## Survey of density of states near the Fermi level and Fermi velocity across crystals of space group Pmmm

The table below gives the density of states near the Fermi level and Fermi velocity of 8 crystals of space group Pmmm, calculated with r2SCAN in GPAW. The crystal structures were relaxed beforehand with PBE, a different method from the one used for the values here. The column for mean atomic mass follows from each formula alone and is independent of the calculations.

| crystal | DOS within 0.2 eV of the Fermi level (states/eV per atom) | mean Fermi velocity (×10⁵ m/s) | mean atomic mass (u) |
|---|---|---|---|
| Ti2AlCu | 0.9 | 3.3 | 46.57 |
| Ti2AlGa | 0.7 | 3.6 | 48.11 |
| Ta2AgAu | 0.7 | 5.3 | 166.69 |
| Ta2AuPd | 0.6 | 5.8 | 166.32 |
| ZrTaSi2 | 0.5 | 6.1 | 82.09 |
| ZrTaGe2 | 0.5 | 6.1 | 104.36 |
| ZrTaC2 | 0.4 | 6.6 | 74.05 |
| AlCuAgPt | 0.4 | 7.5 | 98.37 |

The 3 crystals that contain zirconium have a mean density of states near the Fermi level of 0.5 states/eV per atom, against 0.7 states/eV per atom for the rest. Taken as a whole, the table suggests that a lower Fermi velocity usually accompanies a higher density of states near the Fermi level.